### Computed values for crystals of space group P6/mmm that contain silicon: lattice parameter a and density

Here are the calculated lattice parameter a and density for 9 crystals of space group P6/mmm that contain silicon, obtained with PBE in SIESTA. The mean atomic mass comes straight from the formula. It is not an output of the calculations.

| crystal | mean atomic mass (u) | a (Å) | density (g/cm³) |
|---|---|---|---|
| LaIr3SiGe | 136.0 | 5.6730 | 12.817 |
| LaIr3Si2 | 128.6 | 5.6535 | 12.461 |
| LaLuRu6Si4 | 86.1 | 5.5897 | 8.637 |
| NdRu3Si2 | 83.9 | 5.6301 | 8.316 |
| LaRu3Si2 | 83.0 | 5.6842 | 8.114 |
| LaAg3Si2 | 86.4 | 5.8287 | 7.072 |
| Ni6MoSi6 | 47.4 | 4.8772 | 6.564 |
| LaZn3Si2 | 65.2 | 5.6195 | 5.872 |
| Si2Sn | 58.3 | 4.2287 | 4.663 |

Which crystal has the largest lattice parameter a? It is LaAg3Si2, at 5.8287 Å. The smallest belongs to Si2Sn, at 4.2287 Å. There is a trend here. As the lattice parameter a goes up, the mean atomic mass tends to go up too. Expect some exceptions.

Not every pair follows the trend. For LaRu3Si2 the lattice parameter a is 5.6842 Å and the mean atomic mass is 83.0 u. For LaIr3Si2 they are 5.6535 Å and 128.6 u. So LaRu3Si2 has the larger lattice parameter a, but its mean atomic mass is lower. A further case is LaAg3Si2 versus LaIr3SiGe. LaAg3Si2 has the larger lattice parameter a, 5.8287 Å compared with 5.6730 Å. Even so, its mean atomic mass is lower. It comes to 86.4 u, while LaIr3SiGe has 136.0 u. Compare two groups. Group one: the 6 crystals that contain lanthanum, with a mean lattice parameter a of 5.6748 Å. Group two: the rest, with 4.9120 Å.